Calculated values of the gap between filled and empty levels and maximum atomic spin moment are given below for 8 point defects in crystals that contain titanium. They were obtained with optB88-vdW, using SIESTA 5.4.2. The geometries had been obtained in advance by relaxation with r2SCAN.

| crystal | crystal structure | defect | gap between filled and empty levels (eV) | max. spin moment of an atom (μB) |
|---|---|---|---|---|
| Y2Ti2O7 | Fd-3m | P-doped, cell of 44 atoms | 0.64 | 0.6 |
| TiVO3 | R3c | O vacancy, cell of 39 atoms | 0.29 | 2.2 |
| Ba4Zr2HfTiO12 | I4mm | 8.33% N | 0.25 | 0.8 |
| BaTiB2O6 | R-3 | Sb-doped, cell of 40 atoms | 0.03 | 0.3 |
| TiNiO3 | R-3 | V-doped, cell of 40 atoms | 0.00 | 1.5 |
| ZrTiPb2O6 | Pmm2 | 16.7% F | 0.00 | 0.8 |
| SrTiO3 | I4/mcm | K-doped, cell of 40 atoms | 0.00 | 0.4 |
| TiO2 | P4_2/mnm | Rh-doped, cell of 48 atoms | 0.00 | 0.5 |

For these crystals, knowledge of the gap between filled and empty levels gives no clear indication of the maximum atomic spin moment.